### Maximum shift of a host atom and outward shift of the neighbours computed for point defects in crystals that contain zinc

Using UPET at the PET-OMat-S level, we obtain the maximum shift of a host atom and outward shift of the neighbours for 11 point defects in crystals that contain zinc. The table below summarizes them.

```
crystal     crystal structure                                                defect  max. shift of a host atom (Å)  mean outward shift of neighbours (Å)
Zn4CdHgTe6               P3m1     Zn-on-Te antisite (site 5 of 6), cell of 36 atoms                          1.243                                -0.072
ZnSnBi2                   R3m  Bi vacancy (next to 3 Sn and 1 Zn), cell of 27 atoms                          0.703                                -0.384
ZnCdGe2O6                  R3            Ge vacancy (site 2 of 2), cell of 39 atoms                          0.617                                 0.377
ZnGeO3                    R-3                          Ge vacancy, cell of 39 atoms                          0.480                                 0.277
ZnGeP2                  I-42d                           P vacancy, cell of 31 atoms                          0.371                                 0.017
MgZn5O6                    Cm             O vacancy (site 3 of 6), cell of 35 atoms                          0.219                                -0.190
ZnGeCl6                     –            Ge-on-Zn antisite, sheet, cell of 32 atoms                          0.181                                 0.171
Zn4CdSe5                  R3m     Cd-on-Zn antisite (site 2 of 4), cell of 30 atoms                          0.155                                 0.147
ZnCd3S4                 P-43m                          Cd vacancy, cell of 31 atoms                          0.098                                -0.072
MgZnSe2                   R3m                   Mg-on-Zn antisite, cell of 28 atoms                          0.085                                 0.084
ZnS                  wurtzite                          Zn vacancy, cell of 35 atoms                          0.050                                -0.012
```

Among these crystals, the Ge vacancy in ZnCdGe2O6 has the largest outward shift of the neighbours, 0.377 Å, and the Bi vacancy in ZnSnBi2 the smallest, -0.384 Å. The maximum shift of a host atom does not follow the outward shift of the neighbours in any evident way here. The 4 crystals that contain germanium have a mean outward shift of the neighbours of 0.211 Å, the others one of -0.071 Å.